For 16 films that contain nickel, we calculate the density of states near the Fermi level and surface energy with PBEsol, running the calculations in CP2K 2026.2, and collect the results in the table below.

```
crystal         crystal structure    film  DOS within 0.2 eV of the Fermi level (states/eV per atom)  surface energy (J/m²)
Zn2NiCu(110)                 Pmmm  10.4 Å                                                      0.433                  1.463
Al3Ni2(0001)                P-3m1  14.6 Å                                                      0.252                  1.863
Ni3S2(0001)                   R32   9.3 Å                                                      0.865                  1.570
NiRuSi4(101)               P4/mmm  12.7 Å                                                      0.320                  1.199
TaNi2(001)                 I4/mmm  11.7 Å                                                      0.616                  2.857
Ni2Si(001)                   Pnma  10.5 Å                                                      0.442                  2.357
BaNi2AsP(100)                I4mm   5.9 Å                                                      0.639                  0.975
NiSi(001)                   P2_13   8.9 Å                                                      0.330                  1.113
TiNi(010)                  P2_1/m  11.9 Å                                                      0.954                  2.474
CoNiSi4(11-20)               R-3m   7.5 Å                                                      0.393                  1.780
NiCuSb2(11-20)              P-3m1   6.1 Å                                                      0.602                  0.991
YNi(001)                     Pnma  11.0 Å                                                      0.650                  1.458
TiNiGe2(100)               Pmn2_1   3.9 Å                                                      0.633                  1.245
NiPtSiGe(010)              P2_1/m   5.3 Å                                                      0.566                  1.706
NiPdSi(010)                  Amm2   5.6 Å                                                      0.410                  1.810
TlNi2Se2(101)              I4/mmm   3.7 Å                                                      0.784                  0.527
```

TiNi(010) has the highest density of states near the Fermi level in the table, 0.954 states/eV per atom, while Al3Ni2(0001) has the lowest, 0.252 states/eV per atom. In these crystals, the surface energy does not follow the density of states near the Fermi level in any clear way. The 6 crystals that contain silicon have a mean density of states near the Fermi level of 0.410 states/eV per atom, while the others average 0.643 states/eV per atom.